Calculated values of defect formation energy and gap between filled and empty levels for point defects in crystals that contain selenium

For 11 point defects in crystals that contain selenium, the table gives the defect formation energy and gap between filled and empty levels. The values come from calculations with rVV10, carried out in VASP.

```
crystal,crystal structure,defect,defect formation energy (eV),gap between filled and empty levels (eV)
Ge4TeSeS2,Pm,"Se vacancy, cell of 31 atoms",1.9,0.445
SnSe,Pnma,"Se vacancy, cell of 31 atoms",2.1,0.355
Ge3SnTeSe3,Pm,"Sn-on-Ge antisite (site 2 of 3), cell of 32 atoms",-0.3,0.287
WMo3Te7Se,P3m1,"Te vacancy (site 1 of 7), cell of 35 atoms",1.8,0.222
MnBi2Te2Se2,Cm,"Te interstitial, cell of 29 atoms",1.9,0.185
Mo4Te5Se3,Cm,"Se vacancy (site 2 of 3), cell of 23 atoms",3.0,0.157
Li3AlGa2Se3S3,Cm,"Li vacancy (site 2 of 2), cell of 35 atoms",2.5,0.000
GeSb2Te3Se,R3m,"Sb vacancy (next to 6 Te), −1.5% biaxial strain in the (0001) plane, cell of 27 atoms",0.7,0.000
PdSeS,P2_1/c,"Pd vacancy (site 1 of 2), cell of 23 atoms",1.4,0.000
W4Te3Se5,Cm,"Se-on-W antisite (site 3 of 4), cell of 24 atoms",2.9,0.000
CdPbSeS,R3m,"Pb vacancy, cell of 27 atoms",2.2,0.000
```

Within this set, knowing the gap between filled and empty levels of a crystal says little about its defect formation energy. The defect energies are for neutral defects. They assume that atoms are exchanged with the pure elements.